# Table of minimum optical phonon frequency, transverse speed of sound, volume per atom and maximum zone-centre phonon frequency without LO shift for crystals of space group Imm2

All values in the table come from r2SCAN calculations in the unnamed code, and they cover the minimum optical phonon frequency, transverse speed of sound, volume per atom and maximum zone-centre phonon frequency without LO shift of 11 crystals of space group Imm2.

```
crystal    min. optical phonon at Γ (cm⁻¹)  transverse speed of sound (km/s)  volume per atom (Å³)  max. phonon at Γ, no LO shift (cm⁻¹)
TaVN2                                  283                               4.8                  9.73                                 664.5
NbMoN2                                 218                               5.0                 10.45                                 578.1
TaNbN2                                 194                               4.7                 10.83                                 595.8
ScGa2N3                                170                               3.7                 12.35                                 647.4
YSc2In2N5                              103                               4.3                 12.57                                 611.5
TaNbSb2                                102                               2.3                 21.20                                 227.5
CuSi2P3                                 97                               4.4                 17.85                                 527.4
In3AsP2                                 60                               2.5                 26.63                                 326.4
Cu2GeTe3                                49                               2.0                 26.81                                 219.6
In2AuSb3                                32                               1.1                 33.06                                 166.2
ZnHg2Te3                                21                               1.5                 32.98                                 170.5
```

Where the transverse speed of sound is higher, the volume per atom tends to be smaller. CuSi2P3 doesn't follow this. Its transverse speed of sound is higher than that of ScGa2N3 (4.4 km/s against 3.7 km/s), yet its volume per atom, 17.85 Å³, is larger than the 12.35 Å³ of ScGa2N3. On average, the transverse speed of sound is 4.5 km/s for the 5 crystals that contain nitrogen and 2.3 km/s for the others.